Calculated density of states near the Fermi level, density and lattice parameter a for crystals of space group P3m1

This log entry collects the density of states near the Fermi level, density and lattice parameter a of 9 crystals of space group P3m1, calculated at the r2SCAN+D3(BJ) level in the unnamed plane-wave code. The mean atomic mass follows from the formula alone and is not an output of the runs.

| crystal | DOS within 0.2 eV of the Fermi level (states/eV per atom) | mean atomic mass (u) | density (g/cm³) | a (Å) |
|---|---|---|---|---|
| NaTiWO4 | 0.328 | 45.5 | 7.052 | 2.8837 |
| AlGa2As2N | 0.045 | 55.0 | 5.039 | 3.6963 |
| NbMoSeS3 | 0.437 | 60.7 | 5.220 | 3.2796 |
| Sn2Se3S | 0.326 | 84.4 | 5.747 | 3.7323 |
| NbPtSe3S | 0.413 | 92.8 | 7.176 | 3.5750 |
| PtMoTe2Se2 | 0.490 | 117.4 | 8.375 | 3.5095 |
| ReWTe2Se2 | 0.614 | 130.5 | 9.423 | 3.4514 |
| PtWTe2Se2 | 0.473 | 132.0 | 9.380 | 3.4937 |
| PtSnTe4 | 0.323 | 137.4 | 7.986 | 4.0812 |

Looking down the density of states near the Fermi level column, the values run from 0.045 states/eV per atom for AlGa2As2N to 0.614 states/eV per atom for ReWTe2Se2. As a rule, though with exceptions, the density is higher in crystals whose density of states near the Fermi level is higher. An exception is NbMoSeS3 against PtSnTe4. Its density of states near the Fermi level is higher (0.437 states/eV per atom against 0.323 states/eV per atom), yet its density is lower (5.220 g/cm³ against 7.986 g/cm³). With almost equal density of states near the Fermi level, 0.326 states/eV per atom for Sn2Se3S and 0.323 states/eV per atom for PtSnTe4, the two still end up far apart in density, at 5.747 g/cm³ and 7.986 g/cm³. Among the 6 crystals that contain selenium, the mean density of states near the Fermi level comes to 0.459 states/eV per atom, while the others have a mean of 0.232 states/eV per atom.